Crystals of two elements: calculated elastic constant C12 and mean nearest-neighbour distance

This table collects the elastic constant C12 and mean nearest-neighbour distance of 12 crystals of two elements. Each value was calculated in CP2K 2026.2 with LDA.

| crystal | structure | C12 (GPa) | mean nearest-neighbour distance (Å) |
|---|---|---|---|
| LaAl2 | cubic Laves | 34.20 | 2.9947 |
| InSb | zinc blende | 36.55 | 2.7986 |
| VBr2 | CdI2 type | 24.24 | 2.5749 |
| GaTe | P-6m2 | 23.32 | 2.5286 |
| VSe2 | CdI2 type | 35.12 | 2.4446 |
| SiSe2 | P3_221 | 29.13 | 2.2917 |
| Cu2Se | Pn-3m | 64.90 | 2.2172 |
| Si5C | P3m1 | 54.71 | 2.1051 |
| BP | wurtzite | 61.39 | 1.9392 |
| BAs | P-6m2 | 100.74 | 1.9263 |
| BP | P-6m2 | 117.86 | 1.8348 |
| BN | P-6m2 | 208.15 | 1.4377 |

- With 208.15 GPa, the elastic constant C12 of BN is the highest in the table. That of GaTe, 23.32 GPa, is the lowest.
- For most pairs of crystals, the one with the higher elastic constant C12 has the smaller mean nearest-neighbour distance.
- One counterexample is LaAl2, whose elastic constant C12 of 34.20 GPa is higher than that of GaTe (23.32 GPa). Its mean nearest-neighbour distance of 2.9947 Å is nevertheless larger than the 2.5286 Å found for GaTe.
- Splitting the table by whether the crystals contain boron gives a mean elastic constant C12 of 122.03 GPa for those 4 and 37.77 GPa for the rest.